**Crystals of space group P4/mmm, effective hole mass and effective electron mass**

This table holds the calculated effective hole mass and effective electron mass of 11 crystals of space group P4/mmm. The calculations were done in VASP at the PBEsol level.

| crystal | hole mass (mₑ) | electron mass (mₑ) |
|---|---|---|
| BaSrZrSnO6 | 1.3 | 0.345 |
| CsKPb2Br6 | 0.1 | 0.196 |
| CaMgS2 | 0.4 | 0.333 |
| Li4PbSe2I2 | 0.8 | 0.254 |
| HfSnO4 | 0.9 | 0.223 |
| GaPb2SbO6 | 0.8 | 0.221 |
| Cs2SnPbI6 | 0.1 | 0.101 |
| KLiBr2 | 1.0 | 0.387 |
| SrLi4Se2Cl2 | 1.0 | 0.729 |
| Ba2NaTlI6 | 1.8 | 0.624 |
| SrTi2PbO6 | 0.5 | 0.608 |

Crystals with a larger effective electron mass mostly have a larger effective hole mass as well. This does not hold for SrTi2PbO6 and HfSnO4. The effective electron mass of SrTi2PbO6 is larger (0.608 mₑ against 0.223 mₑ), but its effective hole mass of 0.5 mₑ is smaller than the 0.9 mₑ of HfSnO4. Among the entries, 5 crystals contain lead. Their effective hole mass averages 0.5 mₑ, and that of the other crystals 1.1 mₑ.